Data set: band gap, electron affinity, surface energy and ionisation energy of films that contain indium

Included here are 9 films that contain indium, each with its band gap, electron affinity, surface energy and ionisation energy. The calculations were carried out in VASP at the r2SCAN level.

| crystal | crystal structure | film | band gap (eV) | electron affinity (eV) | surface energy (J/m²) | ionisation energy (eV) |
|---|---|---|---|---|---|---|
| InBP2(11-20) | R3m | 5.4 Å | 0.24 | 4.06 | 0.22 | 4.29 |
| AlInCu2O4(10-10) | P-3m1 | 10.6 Å | 0.68 | 4.21 | 0.57 | 4.89 |
| GaIn2AsP2(010) | Imm2 | 6.1 Å | 0.78 | 4.30 | 0.80 | 5.09 |
| Al2GaInSb4(010) | Cm | 11.0 Å | 0.83 | 4.08 | 0.56 | 4.91 |
| In3AsP2(100) | Imm2 | 6.3 Å | 0.86 | 4.46 | 0.71 | 5.32 |
| AlInP2(11-20) | R3m | 6.0 Å | 0.94 | 4.74 | 0.87 | 5.68 |
| GaInSbP(11-20) | P3m1 | 8.4 Å | 1.20 | 3.84 | 0.23 | 5.04 |
| In4CdP4Se(11-20) | R3m | 8.4 Å | 1.54 | 3.97 | 0.63 | 5.52 |
| AlInO3(11-20) | R3c | 5.2 Å | 2.13 | 4.48 | 1.38 | 6.61 |

On the whole, band gap and ionisation energy rise together: where the band gap is larger, the ionisation energy tends to be higher as well. The trend does not hold for GaInSbP(11-20) and In3AsP2(100). Although GaInSbP(11-20) has the larger band gap of the two (1.20 eV versus 0.86 eV), its ionisation energy of 5.04 eV is lower than that of In3AsP2(100) (5.32 eV).